Using PBE+D3(BJ) in VASP 6.6.1, we computed the formation energy and density of 19 crystals that contain bismuth. The table summarizes these results.

```
crystal        structure  formation energy (eV/atom)  density (g/cm³)
MgZnBiSbN4         I-4m2                       0.213             8.00
BiTe            P6_3/mmc                       0.177             6.91
In2AgBi2            I4mm                       0.050             9.69
Tl2BiSb           P4/mmm                       0.013            10.39
BiAsTe2             P3m1                      −0.088             7.59
Bi2Sb2Te5Se           Pm                      −0.198             7.21
BiSb3Te2Se2S2         Cm                      −0.236             6.22
Bi3AsSe6              Cm                      −0.314             7.27
Bi4Sb4TeSe5S6         Pm                      −0.321             6.43
AlPd3Bi2I2         I-4m2                      −0.395             8.62
Ta2AlBiSe8            P2                      −0.582             7.14
BiSbS2I2          Pmn2_1                      −0.591             6.12
BiSbI6              P312                      −0.724             5.47
TaBiS4              P2/m                      −0.727             6.35
NaBiS2              Fdd2                      −0.866             5.41
BiTeF             P6_3mc                      −1.122             7.37
ScBiS2O           P4/nmm                      −1.672             5.61
Si3Bi2O9          P6_3/m                      −2.324             5.53
Ca3TaBiO7           I4mm                      −2.418             5.33
```

The density spans from 5.33 g/cm³ for Ca3TaBiO7 to 10.39 g/cm³ for Tl2BiSb. Crystals with a higher density tend to have a higher formation energy. The trend is not strict. The trend does not hold for AlPd3Bi2I2 and BiTe. AlPd3Bi2I2 has a density of 8.62 g/cm³, which is higher than the 6.91 g/cm³ of BiTe. Its formation energy of −0.395 eV/atom is still lower than the 0.177 eV/atom of BiTe.